# Worked example: maximum gap near the Fermi level and defect formation energy of point defects in crystals that contain lithium

We start from a table of 13 point defects in crystals that contain lithium. The columns give the maximum gap near the Fermi level and defect formation energy, which were obtained from PBEsol calculations run in VASP.

```
crystal     crystal structure                                                                               defect  max. gap near the Fermi level (eV)  defect formation energy (eV)
Li3Sb                P6_3/mmc                                                    Sb interstitial, cell of 25 atoms                                 0.4                          0.71
Li3VO4                 Pmn2_1                                                    Cu interstitial, cell of 33 atoms                                 1.9                          3.19
LiAgSe                   P2_1                                                    Li interstitial, cell of 25 atoms                                 0.4                         -0.20
LiCl                     Immm             Xe interstitial, −2% biaxial strain in the (110) plane, cell of 33 atoms                                 4.9                          5.71
LiAlH4                   Cmm2  H vacancy (site 1 of 2), +0.75% biaxial strain in the (110) plane, cell of 47 atoms                                 3.0                          0.87
Li4Zn4As3P              P-43m                                                  Li-on-Zn antisite, cell of 24 atoms                                 0.9                         -0.14
LiTaO3                    R-3                                                    Ta interstitial, cell of 41 atoms                                 2.3                          3.48
LiNO3                    R-3c                                                          N vacancy, cell of 39 atoms                                 1.1                          2.96
LiMgVO4                  Cmcm                                                   Mg-on-V antisite, cell of 28 atoms                                 2.4                          8.52
Li3BS3                   Pnma                                            S vacancy (site 1 of 2), cell of 27 atoms                                 1.7                          3.88
Li2TaPO6                   R3                                                          P vacancy, cell of 39 atoms                                 3.7                         15.54
Li2O             antifluorite                                                          O vacancy, cell of 47 atoms                                 2.6                          1.10
LiAlO2               P4_12_12                                                         Li vacancy, cell of 31 atoms                                 4.6                          5.36
```

The highest defect formation energy in the table belongs to the P vacancy in Li2TaPO6 (15.54 eV). The lowest belongs to the Li interstitial in LiAgSe (-0.20 eV). Now compare maximum gap near the Fermi level with defect formation energy. On the whole, the crystals with a larger maximum gap near the Fermi level are also the ones whose defect formation energy is higher. An exception appears with the H vacancy in LiAlH4 and the S vacancy in Li3BS3. Although the H vacancy in LiAlH4 has the larger maximum gap near the Fermi level (3.0 eV against 1.7 eV), its defect formation energy of 0.87 eV is lower than the 3.88 eV of the S vacancy in Li3BS3.

All defects here are neutral. Their energies refer to atoms exchanged with the pure elements.